### Crystals of two elements: volume per atom and density

For 10 crystals of two elements, the volume per atom and density were calculated with PBEsol+SOC using the unnamed plane-wave code. The results are given in the table.

| crystal | volume per atom (Å³) | density (g/cm³) |
|---|---|---|
| KI (rock salt) | 42.97 | 3.21 |
| SrCl2 (fluorite) | 27.50 | 3.19 |
| CuI (P4/nmm) | 25.97 | 6.09 |
| GaSb (I-4m2) | 22.81 | 6.97 |
| LiPb (CsCl type) | 21.57 | 8.24 |
| GeSe (rock salt) | 21.45 | 5.87 |
| MoS2 (R3m) | 17.91 | 4.95 |
| TiPt3 (Cu3Au type) | 14.80 | 17.76 |
| TiRh (P4/mmm) | 14.44 | 8.67 |
| TaN (WC type) | 10.78 | 15.02 |

Of the crystals in the table, KI has the largest volume per atom (42.97 Å³) and TaN the smallest volume per atom (10.78 Å³). Crystals with a higher density tend to have a smaller volume per atom, although not without exception. One deviation concerns GaSb and MoS2: with 6.97 g/cm³ against 4.95 g/cm³, GaSb has the higher density, yet its volume per atom, 22.81 Å³, is larger than the 17.91 Å³ of MoS2. GaSb is the denser of the two although its volume per atom is larger, because its mean atomic mass is higher (95.74 u against 53.36 u for MoS2). Although the density of KI (3.21 g/cm³) is close to that of SrCl2 (3.19 g/cm³), their volume per atom differs markedly: 42.97 Å³ against 27.50 Å³.